### Crystals of space group C222: lattice parameter b, density and volume per atom

Using LAMMPS 22 Jul 2025 and the rigid-ion Morse method, we computed the lattice parameter b, density and volume per atom for 10 crystals of space group C222, and the table gathers them in one place. The mean atomic mass was not computed in the calculations but derived from the formula.

| crystal | b (Å) | density (g/cm³) | mean atomic mass (u) | volume per atom (Å³) |
|---|---|---|---|---|
| Ge2SnO6 | 10.103 | 3.5 | 40.00 | 19.2 |
| Ge3SnO8 | 9.530 | 5.9 | 38.72 | 10.9 |
| Ti3SnO8 | 9.801 | 4.6 | 32.53 | 11.9 |
| Ti2SnO6 | 10.239 | 2.8 | 34.49 | 20.7 |
| ZrGe3O8 | 9.684 | 5.4 | 36.43 | 11.2 |
| TiSn3O8 | 9.953 | 5.8 | 44.33 | 12.8 |
| ZrTi2O6 | 10.577 | 2.4 | 31.44 | 21.8 |
| Zr2TiO6 | 10.254 | 2.4 | 36.26 | 24.7 |
| Zr2TiSnO8 | 9.973 | 5.0 | 39.75 | 13.3 |
| ZrTi3O8 | 9.894 | 4.1 | 30.23 | 12.1 |

As a rule of thumb, the volume per atom follows the lattice parameter b here. A crystal whose lattice parameter b is larger mostly has a volume per atom that is larger. Compare ZrTi2O6 and Zr2TiO6: the lattice parameter b is larger for ZrTi2O6 (10.577 Å, against 10.254 Å), while the volume per atom is smaller (21.8 Å³, against 24.7 Å³). The volume per atom ranges from 10.9 Å³ for Ge3SnO8 up to 24.7 Å³ for Zr2TiO6.